This brief covers 11 single layers. For each, it gives minimum direct gap and ionisation energy. The values come from rev-vdW-DF2 calculations run in VASP 6.6.1. The structures were relaxed beforehand with PBE+D3(BJ).

```
crystal	minimum direct gap (eV)	ionisation energy (eV)
GeSnSe4	0.4	5.912
Ga5InTe6	1.3	5.133
HfSe2	1.4	5.649
WTeS	1.4	4.999
MoSe2	1.6	5.526
WMoSe2S2	1.7	5.675
MoS2	1.8	6.130
GaS	2.6	6.484
PbI2	2.9	6.494
AlAgCl4	3.3	6.565
MgI2	4.0	6.508
```

Sorting by ionisation energy roughly sorts by minimum direct gap too. The crystals with a higher ionisation energy mostly show a larger minimum direct gap. GeSnSe4 and MoSe2 form an exception. GeSnSe4 has a higher ionisation energy (5.912 eV against 5.526 eV). Its minimum direct gap is smaller all the same (0.4 eV against 1.6 eV). The 4 crystals that contain selenium have a mean minimum direct gap of 1.3 eV. The others average 2.5 eV.